# The band gap, volume per atom and lattice parameter b of crystals of space group Pc that contain sulfur

The table below listed the band gap, volume per atom and lattice parameter b of 9 crystals of space group Pc that contain sulfur, all calculated with PBEsol in Quantum ESPRESSO.

| crystal | band gap (eV) | volume per atom (Å³) | b (Å) |
|---|---|---|---|
| Fe2GeSeS2 | 0.346 | 14.10 | 5.62 |
| Cs2H2SeSO8 | 4.059 | 16.90 | 5.93 |
| HfSnS4 | 0.337 | 19.90 | 6.30 |
| CaZrCu2S4 | 0.806 | 17.11 | 6.77 |
| CaLi2ZrS4 | 1.648 | 18.98 | 7.42 |
| Na2CaZrS4 | 1.717 | 20.86 | 7.66 |
| CaZrAu2S4 | 1.145 | 22.03 | 7.95 |
| CaZrHg2S4 | 0.955 | 23.20 | 8.14 |
| Zn2Cd4Se3S3 | 0.771 | 24.45 | 8.19 |

When the crystals were compared by lattice parameter b and by volume per atom, a larger lattice parameter b was mostly matched by a larger volume per atom. For CaZrCu2S4 compared with HfSnS4, the tendency was reversed. The lattice parameter b was 6.77 Å against 6.30 Å, while the volume per atom was 17.11 Å³ against 19.90 Å³, so CaZrCu2S4 had the larger lattice parameter b and still the smaller volume per atom.